The table lists the calculated density of states near the Fermi level, elastic constant C11 and shear modulus of 7 crystals that contain tantalum, obtained with r2SCAN+rVV10 in VASP.

```
crystal                    DOS within 0.2 eV of the Fermi level (states/eV per atom)  C11 (GPa)  shear modulus (GPa)
TaRu3 (Cu3Au type)                                                               1.0     427.37               140.30
KTaSe3 (cubic perovskite)                                                        0.4     148.57                36.99
Ta4GeC3 (P-43m)                                                                  0.3     266.02                22.88
TaB2 (P6/mmm)                                                                    0.3     621.34               205.81
KTaS3 (cubic perovskite)                                                         0.3     187.33                49.45
TaSi2 (I4/mmm)                                                                   0.3     294.47               155.90
TaAlRu2 (Heusler)                                                                0.0     478.47               152.05
```

The shear modulus broadly follows the elastic constant C11: crystals whose elastic constant C11 is higher mostly have a higher shear modulus. TaRu3 departs from this: its elastic constant C11 is higher than that of TaSi2 (427.37 GPa against 294.47 GPa), yet its shear modulus is lower (140.30 GPa against 155.90 GPa). The highest shear modulus, 205.81 GPa, belongs to TaB2, the lowest, 22.88 GPa, to Ta4GeC3.